# Calculated minimum optical phonon frequency and refractive index of crystals that contain magnesium

PBEsol calculations in VASP gave the minimum optical phonon frequency and refractive index listed here for 9 crystals that contain magnesium.

| crystal | structure | min. optical phonon at Γ (cm⁻¹) | long-wavelength refractive index |
|---|---|---|---|
| Mg4Ta2O9 | P-3c1 | 74.59 | 1.959 |
| MgH2 | rutile | 182.19 | 2.032 |
| MgTe | P4_2/mnm | 12.27 | 2.307 |
| Mg2ZnO3 | C2/m | 134.89 | 1.944 |
| Mg2HfTiO6 | I4/m | -265.67 | 2.304 |
| Mg3ZnSeS3 | Pmm2 | 64.49 | 2.176 |
| MgZn5S6 | P3m1 | 36.30 | 2.388 |
| MgSc2HfO6 | R3 | 174.25 | 2.099 |
| MgZnS2 | R3m | 69.37 | 2.249 |

The highest minimum optical phonon frequency belongs to MgH2 (182.19 cm⁻¹), the lowest to Mg2HfTiO6 (-265.67 cm⁻¹). Crystals with a higher minimum optical phonon frequency mostly have a lower refractive index. Compare MgH2 and Mg2ZnO3: the minimum optical phonon frequency is 182.19 cm⁻¹ against 134.89 cm⁻¹, so higher for MgH2, but the refractive index of MgH2, 2.032, is higher than the 1.944 of Mg2ZnO3. MgZn5S6 is another exception: its minimum optical phonon frequency is higher than that of Mg2HfTiO6 (36.30 cm⁻¹ against -265.67 cm⁻¹), yet its refractive index of 2.388 is higher than the 2.304 of Mg2HfTiO6. Imaginary phonon frequencies appear in the table with a negative sign. Where they occur, the structure is not stable in this form. Not all of these crystals need be makeable: such calculations do not show this, and some exist only on paper.